Results for crystals of space group Pmmn that contain nitrogen: band gap and lattice parameter b

We calculated the band gap and lattice parameter b of 7 crystals of space group Pmmn that contain nitrogen with PBE+D3(BJ), using GPAW. The results are collected in the table.

\begin{tabular}{lrr}
\hline
crystal & band gap (eV) & b (Å) \\
\hline
TiIN & 0.0 & 3.9449 \\
HfNCl & 2.1 & 4.1428 \\
ZrBrN & 1.8 & 4.0965 \\
ZrIN & 1.2 & 4.0892 \\
HfBrN & 2.1 & 4.1271 \\
ZrNCl & 1.8 & 4.1124 \\
TiBrN & 0.6 & 3.9270 \\
\hline
\end{tabular}

The lattice parameter b ranges from 3.9270 Å for TiBrN to 4.1428 Å for HfNCl. If one sorts the crystals by lattice parameter b, the band gap mostly increases along with it: a larger lattice parameter b tends to come with a larger band gap. One exception is TiIN. Its lattice parameter b is larger than that of TiBrN (3.9449 Å against 3.9270 Å), and still its band gap, at 0.0 eV, is smaller than that of TiBrN, at 0.6 eV. The series TiBrN 3.9270 Å, ZrBrN 4.0965 Å, HfBrN 4.1271 Å replaces one element by the next heavier member of its group each time. The lattice parameter b grows with every replacement.